r2SCAN+rVV10+SOC calculations in the unnamed code supply the mean nearest-neighbour distance and density for the 7 crystals that contain sulfur of this table.

```
crystal     structure  mean nearest-neighbour distance (Å)  density (g/cm³)
InGe2SbS5        P3m1                               2.5785             4.52
Ga2Cu2TeS3         C2                               2.3262             5.01
ZrS2        CdI2 type                               2.5655             3.76
GaCuTeS            Cc                               2.3610             5.45
Ga2Cu2Te3S         C2                               2.3996             5.76
ReTeS             R3m                               2.4949             9.08
Mg2GaAuS4       I-42m                               2.3456             4.27
```

In this table, the density and the mean nearest-neighbour distance show no clear relation. The 4 crystals that contain tellurium have a mean density of 6.33 g/cm³. The others average 4.18 g/cm³. Some of these crystals exist only on paper, and calculations of this kind do not show which of them can be made.